Crystals that contain manganese compared by longitudinal speed of sound and minimum optical phonon frequency

The table below lists the longitudinal speed of sound and minimum optical phonon frequency of 9 crystals that contain manganese, calculated with SevenNet-0 in SevenNet.

```
crystal             longitudinal speed of sound (km/s)  min. optical phonon at Γ (cm⁻¹)
Mn5Ni4Pt (P4/mmm)                                 4.69                            46.78
MnFeCo2Pt4 (Pmm2)                                 3.73                            49.58
MnCr2As3 (P-3m1)                                  4.11                            52.71
Mn3Al6NiCu2 (P2/m)                                5.48                            63.63
MnFeNi9Pt (Amm2)                                  5.20                            66.28
MnNi5PdPt (Pmmm)                                  4.79                            70.83
MgMnS2 (R3m)                                      5.47                            80.68
Nb2MnCoSb2 (R3m)                                  4.83                            86.82
ZrMnO3 (R3c)                                      6.55                           116.02
```

The minimum optical phonon frequency ranges from 46.78 cm⁻¹ for Mn5Ni4Pt up to 116.02 cm⁻¹ for ZrMnO3. The minimum optical phonon frequency mostly rises along with the longitudinal speed of sound.

It does not hold for Mn3Al6NiCu2 and Nb2MnCoSb2. Here the crystal with the higher longitudinal speed of sound, Mn3Al6NiCu2 (5.48 km/s against 4.83 km/s), is also the one whose minimum optical phonon frequency is lower (63.63 cm⁻¹ against 86.82 cm⁻¹). The 4 crystals that contain platinum have a mean minimum optical phonon frequency of 58.37 cm⁻¹, the others one of 79.97 cm⁻¹.